We report the effective electron mass and band gap of 10 crystals that contain oxygen, calculated at the PBE level with Quantum ESPRESSO. Prior to these calculations, all structures were relaxed using PBEsol. The mean atomic mass is not a calculated quantity but follows directly from the chemical formula.

```
crystal,structure,electron mass (mₑ),band gap (eV),mean atomic mass (u)
RhAgO2,R-3m,0.43,0.5,61
In2O3,P-3m1,0.13,0.8,56
MgRh2O4,spinel,0.60,1.2,42
SnO2,P3_221,0.32,1.8,50
ZrHfGeSnO8,Pm,0.39,2.1,49
Sr2HfSnO6,P4/mbm,0.38,3.0,57
SrZr2PbO6,Amm2,0.93,3.6,57
LaYAl2O6,I-42m,0.65,3.7,38
YAlO3,R32,0.51,4.3,33
MgSO4,I-4,0.61,5.7,20
```

The band gap is largest for MgSO4, at 5.7 eV, and smallest for RhAgO2, at 0.5 eV. In broad terms, the band gap tends to be smaller where the mean atomic mass is higher. SrZr2PbO6 and MgRh2O4 run counter to this tendency. The mean atomic mass of SrZr2PbO6 (57 u) exceeds that of MgRh2O4 (42 u), whereas the band gap of SrZr2PbO6 (3.6 eV) is larger than that of MgRh2O4 (1.2 eV).